Below are 12 crystals of four elements. For each, effective electron mass and formation energy were computed with PBE+D3(BJ) in GPAW. These calculations do not show whether all of these crystals can be made. Some exist only on paper.

```
crystal      structure  electron mass (mₑ)  formation energy (eV/atom)
GaIn3Se2S2        P3m1               0.108                      -0.557
Ga2In2SeS3        P3m1               0.147                      -0.597
Y2Bi2Te3Se3         Cm               0.218                      -1.011
K2ZnH2Br2       P4/mmm               0.480                      -0.833
ZrHf2Se2S4        P3m1               0.511                      -1.580
ZrHfTiS6            R3               0.571                      -1.590
LuTlPI             R3m               0.591                      -1.037
ZrHf2TiS8         C2/m               0.621                      -1.617
ZrSn2SeS5         P3m1               0.622                      -0.897
ZrHfSn2S8         P3m1               0.626                      -1.122
Li2Be2CS          P4mm               0.771                      -0.501
NbSeSBr2          C2/m               1.534                      -0.957
```

Li2Be2CS has the highest formation energy in the table, -0.501 eV/atom. ZrHf2TiS8 has the lowest formation energy, -1.617 eV/atom. Here the effective electron mass of a crystal does not help to predict its formation energy.